This table holds calculated extinction coefficient at 193 nm and volume per atom for 6 crystals of two elements, obtained with WC in GPAW.

```
crystal  structure  extinction coefficient at 193 nm  volume per atom (Å³)
TaPt     CsCl type                              2.60                16.679
TeO2      P4_12_12                              1.46                14.403
BeO       P4_2/mnm                              0.00                 7.277
VPt      CsCl type                              1.77                14.755
NbPt     CsCl type                              2.42                16.645
TiPt     CsCl type                              1.88                15.576
```

The order by extinction coefficient at 193 nm matched the order by volume per atom for every crystal in the table. TaPt had the highest extinction coefficient at 193 nm, 2.60, and BeO the lowest, 0.00.